The table lists the density and formation energy of 14 crystals that contain germanium, calculated with r2SCAN+D3(BJ) in GPAW. The calculations say nothing about whether each of these crystals can be made. Several exist only on paper.

| crystal | structure | density (g/cm³) | formation energy (eV/atom) |
|---|---|---|---|
| GeC | rock salt | 7.0 | 1.20 |
| GeBiTe3 | P-31m | 6.5 | -0.19 |
| SiGeBi2Te6 | P31m | 6.3 | -0.20 |
| GeSn3Se8 | P-3m1 | 5.8 | -0.37 |
| GeSn2Se6 | C2/m | 5.7 | -0.34 |
| ZnGeN2 | P-6m2 | 5.5 | 0.65 |
| GeSnSe2S2 | Pm | 5.0 | -0.36 |
| GeSnSe2S2 | C2/m | 4.9 | -0.36 |
| GeAsSe | Pnna | 4.9 | -0.21 |
| GePbBr6 | P312 | 4.5 | -0.88 |
| MgGeO3 | P4mm | 4.3 | -2.08 |
| KGeI3 | cubic perovskite | 4.1 | -1.02 |
| Si3GeC2O4 | C2 | 3.8 | -1.46 |
| GeS2 | P3_121 | 3.3 | -0.40 |

There is a tendency for the density to be higher where the formation energy is higher. The tendency does not hold for GeAsSe and GeSn3Se8. Although GeAsSe has a higher formation energy, -0.21 eV/atom compared with -0.37 eV/atom, its density of 4.9 g/cm³ is lower than the 5.8 g/cm³ of GeSn3Se8. Across the table, the density spans from 3.3 g/cm³ for GeS2 up to 7.0 g/cm³ for GeC.